For 14 crystals that contain cobalt, the table gives the Debye temperature, shear modulus, bulk modulus and elastic constant C11 as calculated with MACE-MPA-0 in MACE 0.3.16.

```
crystal,structure,elastic Debye temperature (K),shear modulus (GPa),bulk modulus (GPa),C11 (GPa)
Co4Ni3Mo,P-4m2,516.28,114,214.8,323.2
TiGaFeCo,F-43m,504.55,97,183.4,263.2
CoRu2W,P4/mmm,466.68,153,312.0,496.3
CoNi2Pd,R3m,445.72,91,198.9,340.9
Co2NiCu,P-6m2,444.45,79,187.7,317.1
Co2Mo,cubic Laves,442.79,92,196.1,311.7
Al3Co,P-3m1,429.89,40,99.3,146.7
Co2NiPt,R3m,403.43,98,208.9,377.4
MnCdCoSi,P4mm,389.63,61,110.9,180.4
CoNiMo,I4mm,386.50,68,184.1,314.4
Ti2Co3Ag,R-3m,363.51,52,153.5,277.0
Co2NiRuSi4,R-3m,333.87,35,235.8,304.9
HfCoBi,half-Heusler,282.42,66,139.2,246.3
CoGe,CsCl type,271.15,31,182.8,214.9
```

In most cases, a higher bulk modulus goes together with a higher elastic constant C11. One departure is seen for Co2NiRuSi4, whose bulk modulus of 235.8 GPa is higher than the 198.9 GPa of CoNi2Pd, while its elastic constant C11 of 304.9 GPa is lower than the 340.9 GPa of CoNi2Pd. For bulk modulus, the values run between 99.3 GPa for Al3Co and 312.0 GPa for CoRu2W.